Densities of states near the Fermi level of crystals that contain calcium

This table brings together 19 crystals that contain calcium and reports their densities of states near the Fermi level, which we compute with PBE in Quantum ESPRESSO. We take the geometries from an earlier relaxation with PBEsol. The mean atomic mass in the table follows from the formula and not from the calculations.

| crystal | structure | DOS within 0.2 eV of the Fermi level (states/eV per atom) | mean atomic mass (u) |
|---|---|---|---|
| CaYAsS | P4/mmm | 0.03 | 58.99 |
| BaCaIN | Pmm2 | 0.10 | 79.58 |
| SrCaPI | P4/mmm | 0.13 | 71.39 |
| SrCaAu4As4 | C2/m | 0.19 | 121.53 |
| SrCaNb2O6 | P4/mmm | 0.24 | 40.95 |
| BaCaNb2O6 | P4/mmm | 0.24 | 45.92 |
| CaMnBi2 | P4/nmm | 0.32 | 128.24 |
| Ca2TiRuO6 | Pmm2 | 0.33 | 32.51 |
| CaNb2PbO6 | P4/mmm | 0.33 | 52.91 |
| CaAlSi | P-6m2 | 0.34 | 31.72 |
| Ca3ZrAs2C | P-6m2 | 0.40 | 53.33 |
| Ca2TiReO6 | Fm-3m | 0.41 | 41.02 |
| CaPb2Bi2 | P-3m1 | 0.41 | 174.49 |
| CaSi | Cmcm | 0.45 | 34.08 |
| CaMgSi | P-6m2 | 0.49 | 30.82 |
| Ca2ZrMnBi4 | P-4m2 | 0.54 | 132.78 |
| Ca3TaAs2C | P-6m2 | 0.55 | 66.15 |
| Ca3TiAs2C | P-6m2 | 0.56 | 47.14 |
| BaCaAu2Si2 | Pmm2 | 0.56 | 104.59 |

The density of states near the Fermi level varies from crystal to crystal without any evident link to the mean atomic mass. The 3 crystals that contain strontium have a mean density of states near the Fermi level of 0.19 states/eV per atom, the others one of 0.38 states/eV per atom. The calculations say nothing about whether each of these crystals can be made, and some remain purely on paper.